### A table of elastic constant C13, shear modulus, elastic constant C44 and minimum optical phonon frequency for crystals that contain copper

Here we look at 14 crystals that contain copper. For each of them the table gives the elastic constant C13, shear modulus, elastic constant C44 and minimum optical phonon frequency, calculated with PET-OMat-S in UPET 0.3.1.

\begin{tabular}{lrrrrr}
\hline
crystal & structure & C13 (GPa) & shear modulus (GPa) & C44 (GPa) & min. optical phonon at Γ (cm⁻¹) \\
\hline
CuAgIr & P3m1 & 101.3 & 64.97 & 41 & 65.3 \\
MgCu2SiS4 & I-42m & 62.0 & 29.61 & 41 & 79.0 \\
Ni2CuIr3 & P3m1 & 153.0 & 102.11 & 74 & 45.8 \\
Al2GaCu2 & P3m1 & 53.4 & 29.01 & 25 & 98.5 \\
TiCoCuRu & P4mm & 130.8 & 72.14 & 80 & 145.1 \\
Cu4Ag3Pt & R3m & 83.5 & 38.56 & 28 & 29.1 \\
Al4CuPd & P4/mmm & 79.0 & 45.04 & 46 & 67.5 \\
NaCuCl2 & P4/mmm & 27.8 & 14.19 & 15 & -95.9 \\
Co4Ni3Cu & P-4m2 & 151.3 & 86.61 & 129 & 147.3 \\
TiZnNiCu & P4mm & 107.2 & 37.82 & 66 & 139.2 \\
AlCuIr2 & P3m1 & 117.5 & 99.87 & 75 & 81.8 \\
Sr2CrCuO4 & P4/mmm & 35.3 & 65.56 & 46 & 115.2 \\
CoCuRhMo & I-4m2 & 176.9 & 76.13 & 117 & 145.2 \\
Co9Cu5 & P3m1 & 91.6 & 71.46 & 55 & 27.0 \\
\hline
\end{tabular}

Crystals with a higher minimum optical phonon frequency tend to have a higher elastic constant C44 as well. Al2GaCu2 and Co9Cu5 are one example that goes against this tendency. Al2GaCu2 has the higher minimum optical phonon frequency (98.5 cm⁻¹ against 27.0 cm⁻¹), but its elastic constant C44 is lower: 25 GPa against 55 GPa.

The minimum optical phonon frequency of Co4Ni3Cu, 147.3 cm⁻¹, is the highest in the table, while that of NaCuCl2, -95.9 cm⁻¹, is the lowest. A similar minimum optical phonon frequency does not mean a similar elastic constant C44. TiCoCuRu (145.1 cm⁻¹) and Co4Ni3Cu (147.3 cm⁻¹) show this, with elastic constants C44 of 80 GPa and 129 GPa.

When reading the phonon frequencies in the table, keep in mind that a negative number marks an imaginary frequency. A structure with an imaginary frequency is not stable in that form.